## Ionisation energy, surface energy and electron affinity of films with (010) faces

Here we look at 8 films with (010) faces. For each one, the ionisation energy, surface energy and electron affinity were computed with PBEsol, using VASP 6.6.1, and the results are collected in the table.

```
crystal           crystal structure    film  ionisation energy (eV)  surface energy (J/m²)  electron affinity (eV)
ZnHg3Te2Se2(010)                 Cm   8.7 Å                     5.1                    0.2                    4.39
Ge5Te3S2(010)                    Cm   8.0 Å                     4.8                    0.3                    4.10
Al2B3P5(010)                     Cm   5.1 Å                     5.1                    1.2                    4.93
LaY3O6(010)                      Cm   7.3 Å                     4.1                    1.2                    1.32
MgGeN2(010)                  Pna2_1  16.6 Å                     5.5                    1.8                    3.27
AlIn2SbP2(010)                 Imm2  10.6 Å                     4.6                    0.7                    4.30
ZnInAgTe3(010)                   Cm   8.9 Å                     5.1                    0.3                    3.89
InTe(010)                      C2/m   6.7 Å                     4.8                    0.5                    4.67
```

Knowing the electron affinity of a crystal in this table tells you little about its ionisation energy. Of all the crystals listed, MgGeN2(010) has the highest ionisation energy and LaY3O6(010) the lowest ionisation energy, with 5.5 eV and 4.1 eV.